**Density of states near the Fermi level and density of crystals that contain silicon**

Here are the density of states near the Fermi level and density of 14 crystals that contain silicon, as obtained from revPBE calculations with SIESTA 5.4.2. Unlike the other columns, the mean atomic mass comes from the formula, not from the calculations.

| crystal | structure | DOS within 0.2 eV of the Fermi level (states/eV per atom) | mean atomic mass (u) | density (g/cm³) |
|---|---|---|---|---|
| TiSi | Cmmm | 0.604 | 37.98 | 4.2 |
| TiTaSiGe | Cm | 0.497 | 82.38 | 8.4 |
| ZrTaSi4 | Amm2 | 0.473 | 64.09 | 6.6 |
| BaIn4Si3 | P4/mmm | 0.457 | 85.11 | 5.2 |
| Nb2Si3C5 | R3m | 0.395 | 33.01 | 4.5 |
| Y2AlSi2Sn | C2/m | 0.394 | 63.28 | 4.9 |
| Ni4Si3Ge | R3 | 0.384 | 48.96 | 6.7 |
| TiSiGe | F222 | 0.382 | 49.53 | 5.3 |
| NiIrRuSi6 | Imm2 | 0.361 | 57.83 | 6.4 |
| ZrHf3Si2Ge2 | Pm | 0.295 | 103.52 | 9.4 |
| Ni2PdPtSi4 | Pm | 0.283 | 66.40 | 7.9 |
| Pt2Si | I4/mmm | 0.255 | 139.41 | 14.4 |
| Pt4Si3Ge | Pm | 0.250 | 117.15 | 12.1 |
| CoPdPt2Si2Ge2 | I4mm | 0.228 | 94.62 | 10.5 |

CoPdPt2Si2Ge2 sits at the low end with a density of states near the Fermi level of 0.228 states/eV per atom, and TiSi at the high end with 0.604 states/eV per atom. There is a tendency for the density to be lower where the density of states near the Fermi level is higher. An exception to this is TiTaSiGe compared with TiSiGe. Its density of states near the Fermi level is higher (0.497 states/eV per atom against 0.382 states/eV per atom), and still its density (8.4 g/cm³) is higher than that of TiSiGe (5.3 g/cm³).